**Numerical results for crystals of space group I4mm that contain ruthenium: formation energy and mean nearest-neighbour distance**

Listed below are 14 crystals of space group I4mm that contain ruthenium with their formation energy and mean nearest-neighbour distance, calculated in VASP at the PBE level.

```
crystal,formation energy (eV/atom),mean nearest-neighbour distance (Å)
BaCaRuO4,-2.0207,2.1505
Al2NiIrRu,-0.2352,2.4841
Ti2Cu3RuW2,0.0279,2.5911
AlAgPtRu2,-0.0340,2.6420
Nb3RuCN2,-0.4701,2.1458
Sr3TiRuO7,-2.5514,2.1259
CoIrRuSi6,-0.3980,2.3833
Zr3Hf3RuN7,-1.4365,2.2161
AlCuPtRu2,-0.1175,2.5752
Sr3HfRuO7,-2.6153,2.1601
Zn2FeRu3Pb2,0.3860,2.6616
Zn2Fe3RuGe2,0.0382,2.4970
Al2NiCuRu,-0.2913,2.4828
TiCoRuSi6,-0.3493,2.4132
```

Zn2FeRu3Pb2 shows the largest mean nearest-neighbour distance in the table, 2.6616 Å. The smallest mean nearest-neighbour distance, 2.1259 Å, belongs to Sr3TiRuO7. In most cases, a higher formation energy goes with a larger mean nearest-neighbour distance. The tendency does not hold for Nb3RuCN2 compared with Sr3HfRuO7. Although the formation energy of Nb3RuCN2 is higher, at -0.4701 eV/atom against -2.6153 eV/atom, its mean nearest-neighbour distance of 2.1458 Å is smaller than the 2.1601 Å of Sr3HfRuO7.